For 9 crystals of two elements, we report the volume per atom, density and formation energy as obtained from calculations with SevenNet-l3i5+D3(BJ), run in SevenNet. The mean atomic mass listed here follows from the formula and is therefore independent of the calculations.

| crystal | mean atomic mass (u) | volume per atom (Å³) | density (g/cm³) | formation energy (eV/atom) |
|---|---|---|---|---|
| Te3Cl2 (P2_1/c) | 90.74 | 29.7 | 5.07 | -0.375 |
| Sb2Se3 (Pnma) | 96.09 | 26.4 | 6.04 | -0.276 |
| CdAs (Pbca) | 93.67 | 23.7 | 6.57 | -0.056 |
| MgCl2 (CdI2 type) | 31.74 | 21.6 | 2.43 | -2.002 |
| Nb2O5 (Pbam) | 37.97 | 17.4 | 3.63 | -2.410 |
| SnO2 (P3_221) | 50.24 | 16.2 | 5.15 | -1.373 |
| Cu2O (Pn-3m) | 47.70 | 12.6 | 6.30 | -0.334 |
| TiO2 (rutile) | 26.62 | 10.5 | 4.20 | -3.053 |
| Al2O3 (R-3c) | 20.39 | 8.6 | 3.94 | -3.111 |

The formation energy is highest for CdAs, with -0.056 eV/atom, and lowest for Al2O3, with -3.111 eV/atom. Across the table, crystals with a higher mean atomic mass tend to have a higher formation energy as well, although the trend is not strict. Set against Cu2O, Te3Cl2 breaks the pattern: with 90.74 u its mean atomic mass is higher than the 47.70 u of Cu2O, but with -0.375 eV/atom its formation energy is lower than the -0.334 eV/atom of Cu2O. Splitting the table into the 5 crystals that contain oxygen and all others gives mean formation energies of -2.056 eV/atom and -0.677 eV/atom, respectively.